Elastic constant C12, density, net spin moment per atom and minimum optical phonon frequency of crystals that contain iron

Below are the elastic constant C12, density, net spin moment per atom and minimum optical phonon frequency of 14 crystals that contain iron. Each value was computed with PBEsol in GPAW.

| crystal | structure | C12 (GPa) | density (g/cm³) | net moment per atom (μB) | min. optical phonon at Γ (cm⁻¹) |
|---|---|---|---|---|---|
| RbZrFeAs2 | I-4m2 | 37.32 | 5.0 | 0.6 | 64.49 |
| FePd | P4/mmm | 74.86 | 10.2 | 1.6 | 175.97 |
| LiTiFePt | F-43m | 119.25 | 9.9 | 0.2 | 165.08 |
| LiFePt2 | P4/mmm | 135.62 | 14.1 | 1.0 | 100.87 |
| GaFe2Co3 | P4/mmm | 173.05 | 8.8 | 1.6 | 145.60 |
| GaFe3 | Cu3Au type | 175.35 | 8.3 | 1.7 | 192.67 |
| Fe2CoRh | P4/mmm | 175.69 | 9.4 | 2.1 | 164.87 |
| AlFe3 | Cu3Au type | 180.62 | 6.8 | 1.7 | 231.84 |
| GaFe3 | Fm-3m | 190.28 | 8.5 | 1.5 | 213.98 |
| Fe3Si | Cu3Au type | 190.98 | 7.3 | 1.5 | 213.70 |
| Fe2CoRh | Heusler | 192.44 | 9.3 | 2.2 | 207.01 |
| Fe2CoGe | F-43m | 199.03 | 9.0 | 1.3 | 219.57 |
| FeB2 | P6/mmm | 235.97 | 6.0 | 0.2 | 312.06 |
| Fe2ReSi | Heusler | 280.76 | 11.5 | 0.7 | 181.87 |

- With some exceptions, the crystals with higher elastic constants C12 are also those with higher minimum optical phonon frequencies.
- Fe2ReSi and AlFe3 run against this tendency. Although the elastic constant C12 of Fe2ReSi is higher, 280.76 GPa as against 180.62 GPa, its minimum optical phonon frequency (181.87 cm⁻¹) is lower than that of AlFe3 (231.84 cm⁻¹).
- The elastic constant C12 is highest for Fe2ReSi (280.76 GPa) and lowest for RbZrFeAs2 (37.32 GPa).